**Volume per atom, band gap and formation energy of crystals of space group I-4m2**

The following table collects calculated volume per atom, band gap and formation energy for 7 crystals of space group I-4m2. We obtain them with LDA in VASP.

| crystal | volume per atom (Å³) | band gap (eV) | formation energy (eV/atom) |
|---|---|---|---|
| TaNbAl2O8 | 10.4 | 3.3 | -3.2082 |
| TaNbGa2O8 | 10.8 | 3.3 | -2.6917 |
| ScTaO4 | 12.8 | 2.6 | -3.5587 |
| TaNbIn2O8 | 11.9 | 2.5 | -2.3659 |
| YSc2AlN4 | 11.2 | 0.2 | -1.8709 |
| Sc2GeTe4 | 27.3 | 0.0 | -0.8224 |
| LiLaBi2O7 | 14.5 | 0.0 | -1.8497 |

The mean band gap is 2.9 eV among the 4 crystals that contain tantalum, compared with 0.1 eV among the others. When we move to crystals whose formation energy is higher, the band gap mostly becomes smaller. Compare TaNbGa2O8 with ScTaO4: the formation energy is -2.6917 eV/atom for TaNbGa2O8 and -3.5587 eV/atom for ScTaO4, while the band gap is 3.3 eV and 2.6 eV. So the crystal with the higher formation energy here has the larger band gap. Measured band gaps are usually larger than those that LDA gives.